## Table of minimum optical phonon frequency, minimum direct gap, mean nearest-neighbour distance and maximum zone-centre phonon frequency without LO shift for crystals of space group P6_3/mmc

For 14 crystals of space group P6_3/mmc, the minimum optical phonon frequency, minimum direct gap, mean nearest-neighbour distance and maximum zone-centre phonon frequency without LO shift were calculated with PBE using VASP, and the results are collected in the table below.

| crystal | min. optical phonon at Γ (cm⁻¹) | minimum direct gap (eV) | mean nearest-neighbour distance (Å) | max. phonon at Γ, no LO shift (cm⁻¹) |
|---|---|---|---|---|
| K2CO3 | 44.06 | 3.3 | 1.807 | 1371.9 |
| CuScO2 | 52.58 | 2.4 | 1.917 | 711.1 |
| AlAgO2 | 49.02 | 2.4 | 1.985 | 756.7 |
| AlAuO2 | 57.29 | 1.9 | 1.989 | 748.6 |
| YGaO3 | 91.15 | 2.8 | 2.011 | 682.1 |
| ScInO3 | 68.82 | 2.2 | 2.106 | 612.4 |
| ScN | 226.37 | 1.2 | 2.154 | 495.6 |
| AgBiO2 | 17.95 | 1.7 | 2.158 | 568.7 |
| Hf2SN2 | 49.24 | 2.0 | 2.256 | 620.1 |
| LiBeAs | 69.33 | 1.8 | 2.419 | 605.6 |
| LiBeSb | −83.50 | 1.5 | 2.621 | 545.7 |
| LiBeBi | −140.09 | 1.3 | 2.692 | 496.3 |
| Li3Sb | 53.23 | 1.8 | 2.703 | 415.3 |
| Li3Bi | 38.93 | 0.8 | 2.764 | 397.2 |

The minimum direct gap ranges from 0.8 eV for Li3Bi to 3.3 eV for K2CO3. There is a broad tendency for a higher maximum zone-centre phonon frequency without LO shift to go with a larger minimum direct gap.

For LiBeSb and Li3Sb the pattern is reversed: LiBeSb has the higher maximum zone-centre phonon frequency without LO shift (545.7 cm⁻¹ vs 415.3 cm⁻¹) but the smaller minimum direct gap (1.5 eV vs 1.8 eV). Along LiBeAs 1.8 eV, LiBeSb 1.5 eV, LiBeBi 1.3 eV, one element moves down its group and the minimum direct gap falls at each step. For the 7 entries that contain oxygen, the mean minimum direct gap comes to 2.4 eV. For all other entries it is 1.5 eV. Imaginary phonon frequencies are listed as negative numbers. Where one appears, the structure is unstable in the form calculated.